### Maximum atomic spin moment and volume per atom across crystals that contain gadolinium

Logged here are 10 crystals that contain gadolinium with their maximum atomic spin moment and volume per atom, computed at the PBE+U level using VASP. The column of mean atomic mass comes from the chemical formula, not from the calculations.

| crystal | structure | max. spin moment of an atom (μB) | volume per atom (Å³) | mean atomic mass (u) |
|---|---|---|---|---|
| Gd2Co2NiSi5 | C2/c | 6.89 | 15.2 | 63 |
| GdGa3Os | Pm-3m | 6.91 | 18.1 | 111 |
| GdAu2Sb2 | P2_1/m | 6.90 | 25.2 | 159 |
| GdTaO4 | P2/c | 6.84 | 13.0 | 67 |
| GdCr4Cu3O12 | Immm | 6.84 | 10.2 | 37 |
| Gd2Re3Si2Ge2 | P2_1/c | 6.90 | 17.2 | 119 |
| GdMoClO4 | C2/m | 6.84 | 18.3 | 50 |
| Gd5Pb3C | P-6c2 | 7.11 | 27.3 | 158 |
| Gd4Ga6In6Ni | Im-3m | 6.95 | 21.9 | 106 |
| GdTiClO3 | C2/m | 6.84 | 15.7 | 48 |

On the whole, crystals with a higher mean atomic mass also have a larger maximum atomic spin moment. The tendency is not without exceptions. Compare GdAu2Sb2 and Gd4Ga6In6Ni. Although GdAu2Sb2 has the higher mean atomic mass (159 u, with 106 u for Gd4Ga6In6Ni), its maximum atomic spin moment is smaller, at 6.90 μB against 6.95 μB. Mean maximum atomic spin moment: 6.84 μB for the 4 crystals that contain oxygen, 6.94 μB for all the others.